### Crystals that contain nitrogen compared by minimum direct gap and mean nearest-neighbour distance

Below are 9 crystals that contain nitrogen. For each, minimum direct gap and mean nearest-neighbour distance were computed with PBE in SIESTA.

```
crystal     structure  minimum direct gap (eV)  mean nearest-neighbour distance (Å)
Si3N4           I-43d                      4.1                                 1.76
ScAlN2           C2/m                      1.7                                 2.11
Sc2AlN3         P-3m1                      1.9                                 2.18
YSc2InN4       I4/mmm                      0.7                                 2.33
Y2Sc3In2N7       Imm2                      1.0                                 2.31
RbTiCuN2        P-4m2                      1.2                                 2.22
Li3GaN2      I4_1/amd                      1.5                                 1.94
HfSiGe4N8         R3m                      1.3                                 1.96
ScIn3N4         P-43m                      1.2                                 2.15
```

At the top for mean nearest-neighbour distance stands YSc2InN4, with 2.33 Å. At the bottom stands Si3N4, with 1.76 Å. Sort the rows by minimum direct gap, and the mean nearest-neighbour distance mostly falls. Sc2AlN3 breaks the tendency. With 1.9 eV, its minimum direct gap is larger than the 1.3 eV of HfSiGe4N8. Its mean nearest-neighbour distance of 2.18 Å is larger than the 1.96 Å of HfSiGe4N8.